Comparing films with (11-20) faces by minimum direct gap and ionisation energy

Below are 14 films with (11-20) faces with their minimum direct gap and ionisation energy, as calculated in VASP 6.6.1 with HSE06. The crystal structures had been relaxed with r2SCAN before these calculations.

| crystal | crystal structure | film | minimum direct gap (eV) | ionisation energy (eV) |
|---|---|---|---|---|
| NaBiO3(11-20) | R-3 | 8.4 Å | 2.42 | 8.12 |
| Zn4SeS3(11-20) | P3m1 | 7.7 Å | 3.66 | 6.71 |
| MgTe(11-20) | wurtzite | 11.5 Å | 3.44 | 6.39 |
| ZnHgSe2(11-20) | R3m | 4.1 Å | 2.54 | 6.19 |
| B5SbAs4(11-20) | R3m | 3.4 Å | 2.17 | 5.81 |
| CuSiAsS(11-20) | R3m | 9.4 Å | 1.26 | 5.72 |
| Al2GaSb3(11-20) | P3m1 | 4.3 Å | 2.06 | 5.49 |
| AlGa2SbAs2(11-20) | P3m1 | 8.2 Å | 1.93 | 5.32 |
| ScInO3(11-20) | P3m1 | 10.1 Å | 3.02 | 5.26 |
| Sn3Te2Se(11-20) | P-3m1 | 4.4 Å | 1.67 | 5.03 |
| Sn2Pb3Se4S(11-20) | R3m | 8.5 Å | 1.57 | 4.77 |
| ScTlS2(11-20) | P6_3/mmc | 9.3 Å | 2.26 | 4.71 |
| Pb2TeS(11-20) | R-3m | 6.5 Å | 0.59 | 4.60 |
| ZnMoN2(11-20) | P6_3/mmc | 7.2 Å | 0.75 | 4.23 |

Of all crystals in the table, Zn4SeS3(11-20) has the largest minimum direct gap (3.66 eV) and Pb2TeS(11-20) the smallest minimum direct gap (0.59 eV). On the whole, the ionisation energy and the minimum direct gap go up together: a higher ionisation energy tends to come with a larger minimum direct gap. CuSiAsS(11-20) and ScTlS2(11-20) do not follow this. The ionisation energy of CuSiAsS(11-20) is higher (5.72 eV versus 4.71 eV), but its minimum direct gap of 1.26 eV is smaller than the 2.26 eV of ScTlS2(11-20). We see this again for B5SbAs4(11-20) compared with ScInO3(11-20): the ionisation energy is 5.81 eV for B5SbAs4(11-20) and 5.26 eV for ScInO3(11-20), so B5SbAs4(11-20) has the higher ionisation energy, but the minimum direct gap of B5SbAs4(11-20) is smaller at 2.17 eV versus 3.02 eV.